# Calculated net spin moments per atom of crystals of space group R3m

Below are net spin moments per atom of 10 crystals of space group R3m, calculated with LDA using GPAW. The calculations start from structures already relaxed with PBEsol. The mean atomic mass is not a calculated result. It follows from the formula.

| crystal | mean atomic mass (u) | net moment per atom (μB) |
|---|---|---|
| V2CoNiSi2 | 46 | 0.000 |
| TaNb2AlCo8 | 72 | 0.000 |
| CeH3C3O6 | 21 | 0.077 |
| KTiPI | 61 | 0.246 |
| TiCrCo2Sb2 | 77 | 0.333 |
| CoNi2Ru | 69 | 0.463 |
| KVSe2 | 62 | 0.500 |
| TiCrCoNiSb2 | 77 | 0.500 |
| MnFeSeS | 55 | 1.210 |
| MnZnS2 | 46 | 1.243 |

No clear trend links mean atomic mass to net spin moment per atom in this set. A mean net spin moment per atom of 0.259 μB holds for the 5 crystals that contain cobalt, against 0.655 μB for the rest.